**Band gaps of crystals that contain gallium**

CP2K calculations at the LDA level were carried out for 11 crystals that contain gallium, and the resulting band gaps are tabulated below. The geometries used here had been relaxed with PBEsol. Unlike the other values, the mean atomic mass follows from the chemical formula.

```
crystal	mean atomic mass (u)	band gap (eV)
AlGa6InN8 (P-42m)	42.01	1.565
Al4GaInN6 (P3m1)	31.38	1.534
Ga2AsP (F-43m)	61.34	0.808
GaInP2 (P-4m2)	61.62	0.728
Ga5InN6 (C2/m)	45.62	0.545
VGaC2 (P6_3mc)	36.17	0.342
Ga3SbAs2 (P3m1)	80.13	0.000
GaInTeSe (Ima2)	97.78	0.000
GaFe6Sn (P4/mmm)	65.44	0.000
GaAsN2 (P-4m2)	43.16	0.000
Ga2In2SbAs3 (R3m)	89.45	0.000
```

A mean band gap of 0.911 eV is found for the 4 crystals that contain nitrogen, compared with 0.268 eV for the remainder. The mean atomic mass is mostly lower where the band gap is larger. This tendency is not followed by Ga2AsP and VGaC2. Although Ga2AsP has the larger band gap (0.808 eV against 0.342 eV), its mean atomic mass is higher (61.34 u against 36.17 u). Measured band gaps are usually larger than those calculated with LDA.